**Calculated minimum optical phonon frequency, maximum zone-centre phonon frequency without LO shift and volume per atom for crystals of space group P-3m1**

This table contains 10 crystals of space group P-3m1 with their minimum optical phonon frequency, maximum zone-centre phonon frequency without LO shift and volume per atom, calculated with PBE+D3(BJ) in CP2K.

<table>
<tr><th>crystal</th><th>min. optical phonon at Γ (cm⁻¹)</th><th>max. phonon at Γ, no LO shift (cm⁻¹)</th><th>volume per atom (Å³)</th></tr>
<tr><td>GaInCu2O4</td><td>24</td><td>708.49</td><td>12.70</td></tr>
<tr><td>Ga2TeSe</td><td>61</td><td>321.12</td><td>27.68</td></tr>
<tr><td>K2BaS2</td><td>84</td><td>203.47</td><td>32.50</td></tr>
<tr><td>RbAgCl2</td><td>51</td><td>179.32</td><td>27.38</td></tr>
<tr><td>Zn3TeSe2</td><td>38</td><td>177.73</td><td>20.16</td></tr>
<tr><td>In3Ag2</td><td>50</td><td>136.44</td><td>22.96</td></tr>
<tr><td>RbAgBr2</td><td>53</td><td>117.14</td><td>31.11</td></tr>
<tr><td>Ag2Bi3</td><td>46</td><td>108.89</td><td>27.12</td></tr>
<tr><td>Ag2Pb3</td><td>43</td><td>104.44</td><td>26.51</td></tr>
<tr><td>RbAgI2</td><td>47</td><td>102.16</td><td>36.82</td></tr>
</table>

Volume per atom: maximum 36.82 Å³ for RbAgI2, minimum 12.70 Å³ for GaInCu2O4. A higher minimum optical phonon frequency mostly goes with a larger volume per atom. Ga2TeSe and RbAgI2 do not follow this tendency. The minimum optical phonon frequency of Ga2TeSe is higher (61 cm⁻¹ vs. 47 cm⁻¹), yet its volume per atom is smaller than that of RbAgI2 (27.68 Å³ vs. 36.82 Å³). For RbAgCl2 27.38 Å³, RbAgBr2 31.11 Å³, RbAgI2 36.82 Å³, where only one element changes down its group, each step raises volume per atom. The 3 crystals that contain rubidium have a mean volume per atom of 31.77 Å³. For the others, the mean is 24.23 Å³.